Table of elastic constant C11, formation energy and Young's modulus for a set of crystals of space group Fm-3m

For this screening we calculated the elastic constant C11, formation energy and Young's modulus of 14 crystals of space group Fm-3m using MACE-MPA-0 as implemented in MACE 0.3.16, and the results are collected in the table.

| crystal | C11 (GPa) | formation energy (eV/atom) | Young's modulus (GPa) |
|---|---|---|---|
| FeIr7 | 603.07 | -0.026 | 539.21 |
| Fe2Co21B6 | 357.13 | -0.174 | 284.00 |
| LaYTi2O6 | 366.15 | -3.235 | 222.02 |
| Sr2ZrSnO6 | 292.07 | -2.870 | 215.43 |
| K2NbBiO6 | 274.60 | -1.918 | 206.53 |
| Sr2ScRuO6 | 277.95 | -2.613 | 194.77 |
| Sr2HfPbO6 | 271.28 | -2.646 | 190.63 |
| Sr2MgOsO6 | 214.94 | -2.376 | 174.96 |
| Ba2ZrPbO6 | 230.02 | -2.620 | 170.86 |
| PaBa2YO6 | 210.33 | -3.487 | 153.33 |
| Sr2LiReO6 | 136.52 | -2.482 | 122.70 |
| La2ScGaO6 | 305.49 | -3.148 | 120.25 |
| Sc6In2O | 114.01 | -0.956 | 115.52 |
| Li3In | 32.75 | -0.248 | 38.63 |

At the top of the range, the elastic constant C11 of FeIr7 is highest, at 603.07 GPa. At the bottom sits Li3In, with 32.75 GPa. There is a general tendency for a higher elastic constant C11 to come with a higher Young's modulus, with some exceptions. Not every crystal fits, though. Sr2HfPbO6 has a Young's modulus of 190.63 GPa against 120.25 GPa for La2ScGaO6, but its elastic constant C11, at 271.28 GPa, is lower than the 305.49 GPa of La2ScGaO6.